Computed volume per atom and density across crystals of space group Pn-3m

Calculations with CP2K at the LDA level have now been completed for 7 crystals of space group Pn-3m, and the table gives their volume per atom and density. Mean atomic masses were taken from the formulas, not from the calculations.

```
crystal  mean atomic mass (u)  volume per atom (Å³)  density (g/cm³)
Mg3Bi2                     98                  30.8             5.30
Mg3Sb2                     63                  28.7             3.66
Mg3As2                     45                  23.2             3.18
Mg3P2                      27                  21.4             2.09
Zn3Bi2                    123                  26.1             7.82
Hg3Bi2                    204                  32.5            10.43
Cu2Se                      69                  22.4             5.10
```

- Ranked by volume per atom, Hg3Bi2 stands at the top with 32.5 Å³ and Mg3P2 at the bottom with 21.4 Å³.
- Looking across the table, mean atomic mass and volume per atom tend to rise together, although the trend is not strict.
- Against this trend, Zn3Bi2 has a higher mean atomic mass than Mg3Bi2 (123 u and 98 u), but its volume per atom of 26.1 Å³ is smaller than the 30.8 Å³ of Mg3Bi2.
- Taking the 3 crystals that contain bismuth separately, their mean volume per atom is 29.8 Å³, and that of the others 23.9 Å³.